Calculated in-plane Young's modulus and mean nearest-neighbour distance for single layers

The table below lists the in-plane Young's modulus and mean nearest-neighbour distance of 8 single layers, all calculated with PET-OMAD-S in UPET 0.3.1.

```
crystal,in-plane Young's modulus (N/m),mean nearest-neighbour distance (Å)
In4Te3Se2S,37,2.6676
Ga3In3Te3Se2S,45,2.5809
PtSe2,50,2.4970
GeBi2Te2Se2,57,2.9107
PtS2,66,2.3736
WSeS,128,2.4425
PtO2,130,2.0261
WO2,242,2.0347
```

At the top end for in-plane Young's modulus is WO2 with 242 N/m. At the bottom is In4Te3Se2S with 37 N/m. Broadly, the crystals with a higher in-plane Young's modulus are the ones with a smaller mean nearest-neighbour distance, though there are exceptions.

GeBi2Te2Se2 doesn't fit that tendency. Its in-plane Young's modulus is higher than that of Ga3In3Te3Se2S (57 N/m against 45 N/m), yet its mean nearest-neighbour distance is larger (2.9107 Å against 2.5809 Å). Taking the 5 crystals that contain selenium as one group, their mean in-plane Young's modulus is 63 N/m, while the other crystals average 146 N/m.